### Computed effective electron mass, band gap and lattice parameter a for a set of crystals of space group R-3 that contain oxygen

This table lists 12 crystals of space group R-3 that contain oxygen together with their effective electron mass, band gap and lattice parameter a, each computed with PBEsol as implemented in CP2K.

```
crystal    electron mass (mₑ)  band gap (eV)  a (Å)
SiSn3O8                 0.128           0.74   6.98
Na2NbBiO6               0.576           0.92   5.65
GaInO3                  0.163           1.41   5.28
ZnIn2SiO6               0.215           1.53   5.30
CaHgC2O6                0.866           2.01   5.07
La2HfPbO6               1.842           2.31   6.17
ScInO3                  0.440           2.79   5.47
Al3InO6                 0.360           3.50   4.90
HfZnO3                  0.405           3.88   5.33
La2LuAlO6               0.964           4.38   5.70
La2YAlO6                1.554           4.54   5.76
CaMgC2O6                1.704           5.08   4.84
```

Of the crystals considered, SiSn3O8 has the largest lattice parameter a, at 6.98 Å, whereas CaMgC2O6 has the smallest, at 4.84 Å. The data provide no clear evidence of a correlation between the lattice parameter a and the band gap. ZnIn2SiO6 and HfZnO3 have nearly the same lattice parameter a (5.30 Å and 5.33 Å) but clearly different values of the band gap (1.53 eV and 3.88 eV).